## Crystals of four elements: minimum direct gap and effective electron mass

Calculations with LDA in CP2K 2026.2 give the minimum direct gap and effective electron mass of the 13 crystals of four elements listed in the table below. The geometry of each crystal comes from an earlier relaxation with PBE+D3(BJ), which is a different method from the one used here. The mean atomic mass needs no calculation of this kind, since the formula determines it.

| crystal | mean atomic mass (u) | minimum direct gap (eV) | electron mass (mₑ) |
|---|---|---|---|
| Bi2Sb2Te3S3 (Cm) | 114.05 | 0.4 | 0.16 |
| Rb2Na2Br2O (I4/mmm) | 56.10 | 0.7 | 0.32 |
| AgAsH4O4 (P2/m) | 25.08 | 1.2 | 0.61 |
| SbPN2Cl4 (Cm) | 40.32 | 2.3 | 1.30 |
| GaInSeS (R3m) | 73.89 | 0.5 | 0.09 |
| BiSbTe2S (R3m) | 123.60 | 0.5 | 0.32 |
| Ga3InSe3S (P3m1) | 74.12 | 0.5 | 0.09 |
| GaInSeS (Pm) | 73.89 | 0.5 | 0.09 |
| MgZnSn2O4 (P4mm) | 48.89 | 1.4 | 0.50 |
| MgZnSn2O4 (P4/nmm) | 48.89 | 1.5 | 0.40 |
| Al3Ga5Se6S2 (P3m1) | 60.47 | 0.8 | 0.17 |
| Al3GaB4N8 (Pmm2) | 19.12 | 2.4 | 0.73 |
| Al4TeSe2S (P3m1) | 53.19 | 1.1 | 0.45 |

The minimum direct gap spans a range from 0.4 eV for Bi2Sb2Te3S3 up to 2.4 eV for Al3GaB4N8. The mean atomic mass tends to run against the minimum direct gap. Crystals whose minimum direct gap is larger mostly show a lower mean atomic mass, though not in every case. Compare MgZnSn2O4 (P4/nmm) with AgAsH4O4. The minimum direct gap is 1.5 eV for MgZnSn2O4 (P4/nmm) and 1.2 eV for AgAsH4O4, so that of MgZnSn2O4 (P4/nmm) is larger. Even so, the mean atomic mass of MgZnSn2O4 (P4/nmm), 48.89 u, is higher than that of AgAsH4O4, 25.08 u. It is useful to split the table. The 7 crystals that contain sulfur average 0.6 eV in minimum direct gap, while the others average 1.6 eV.